### A survey of crystals of two elements: computed density of states near the Fermi level, density and mean nearest-neighbour distance

The following table reports calculated values of the density of states near the Fermi level, density and mean nearest-neighbour distance for 12 crystals of two elements, obtained at the SCAN level in VASP 6.6.1. Unlike the other entries, the mean atomic mass is taken from the formula rather than from the calculations.

```
crystal   structure  DOS within 0.2 eV of the Fermi level (states/eV per atom)  density (g/cm³)  mean nearest-neighbour distance (Å)  mean atomic mass (u)
TiGa2        P6/mmm                                                       0.71              6.8                                 2.60                    62
HfSi2        P6/mmm                                                       0.49              8.2                                 2.50                    78
CoPt           R-3m                                                       0.82             16.3                                 2.62                   127
MoSi2      fluorite                                                       0.74              5.2                                 2.52                    51
SiC       rock salt                                                       0.10              4.1                                 2.01                    20
Hf3Si2       P4/mbm                                                       0.66             11.2                                 2.60                   118
Ag3As    Cu3Au type                                                       0.29              9.6                                 2.90                   100
HfOs      CsCl type                                                       0.15             18.4                                 2.78                   184
TaS       NiAs type                                                       0.57             11.7                                 2.51                   107
MoP         WC type                                                       0.36              7.4                                 2.45                    63
WMo3           P2/m                                                       0.51             12.5                                 2.72                   118
TaP2         P6/mmm                                                       0.58              9.3                                 2.54                    81
```

- Of the crystals in the table, HfOs has the highest density, at 18.4 g/cm³, while SiC has the lowest, at 4.1 g/cm³.
- On the whole, the mean atomic mass and the density rise together: where the mean atomic mass is higher, the density is usually higher too.
- One pair that goes against it is Hf3Si2 and TaS. Although Hf3Si2 has the higher mean atomic mass, 118 u compared with 107 u, its density of 11.2 g/cm³ is lower than the 11.7 g/cm³ of TaS.
- The heavier atoms of Hf3Si2 are more than offset by the larger space each occupies, 17.6 Å³ compared with 15.1 Å³ for TaS, and this is why Hf3Si2 is the less dense of the two.
- For the 4 crystals that contain silicon, the mean density comes to 7.2 g/cm³, and for the remaining crystals to 11.5 g/cm³.